# Band gap and surface energy of films that contain chlorine

Below are 18 films that contain chlorine. For each one the table gives the band gap and surface energy, as calculated with PBEsol in Quantum ESPRESSO.

| crystal | crystal structure | film | band gap (eV) | surface energy (J/m²) |
|---|---|---|---|---|
| Cs2TiPCl(11-20) | P-6m2 | 8.5 Å | 0.000 | -0.051 |
| Cu2AgCl3(100) | I-4m2 | 5.7 Å | 1.128 | 0.035 |
| RbGeCl3(100) | P2_1/m | 5.5 Å | 3.868 | 0.101 |
| Rb4HCl3(110) | P4/mmm | 9.7 Å | 2.915 | 0.107 |
| K2PtCl6(110) | Fm-3m | 10.3 Å | 1.766 | 0.109 |
| Cs2WCl6(110) | Fm-3m | 10.7 Å | 0.000 | 0.113 |
| Rb2CdCl4(100) | I4/mmm | 13.0 Å | 3.093 | 0.164 |
| SrCl2(111) | fluorite | 12.0 Å | 5.247 | 0.208 |
| RbKCl2(11-20) | R-3m | 11.3 Å | 4.334 | 0.255 |
| Cd2PCl(11-20) | P3m1 | 6.5 Å | 1.166 | 0.267 |
| ZnCl2(010) | Pna2_1 | 15.6 Å | 3.529 | 0.268 |
| RbK5Cl6(010) | C2/m | 20.0 Å | 4.416 | 0.280 |
| NaCl(110) | rock salt | 4.0 Å | 4.548 | 0.308 |
| BaCl2(10-10) | P-62m | 6.9 Å | 5.216 | 0.309 |
| LiCl(110) | rock salt | 10.7 Å | 5.190 | 0.371 |
| Ca2SbCl(11-20) | P3m1 | 9.2 Å | 1.300 | 0.505 |
| Ca2CuCl2O2(100) | I4/mmm | 7.7 Å | 0.000 | 0.768 |
| YZrHCl(11-20) | R3m | 3.5 Å | 0.000 | 1.056 |

At the top end of the surface energy range sits YZrHCl(11-20) with 1.056 J/m², and at the bottom end sits Cs2TiPCl(11-20) with -0.051 J/m². In this table, band gap and surface energy show no clear relation to each other.